**Calculated net spin moment per atom, lattice parameter c, volume per atom and formation energy for crystals of space group R-3c that contain oxygen**

Below are the net spin moment per atom, lattice parameter c, volume per atom and formation energy for 8 crystals of space group R-3c that contain oxygen, calculated with PBEsol as implemented in the unnamed plane-wave code.

\begin{tabular}{lrrrr}
\hline
crystal & net moment per atom (μB) & c (Å) & volume per atom (Å³) & formation energy (eV/atom) \\
\hline
Gd2O3 & 2.8 & 15.089 & 14.96 & -3.493 \\
MnCO3 & 1.0 & 15.453 & 10.09 & -1.444 \\
FeCO3 & 0.8 & 14.891 & 9.39 & -1.214 \\
Mn2O3 & 0.8 & 13.506 & 8.77 & -1.651 \\
LaMnO3 & 0.7 & 13.188 & 11.51 & -2.694 \\
V2O3 & 0.4 & 14.229 & 9.37 & -2.368 \\
Fe2O3 & 0.4 & 13.188 & 8.40 & -1.305 \\
NiCO3 & 0.4 & 14.483 & 8.74 & -1.159 \\
\hline
\end{tabular}

On the whole, a larger net spin moment per atom goes along with a larger volume per atom in this set. The trend breaks for FeCO3 relative to LaMnO3, where a larger net spin moment per atom (0.8 μB rather than 0.7 μB) comes with a volume per atom that is smaller, namely 9.39 Å³ rather than 11.51 Å³.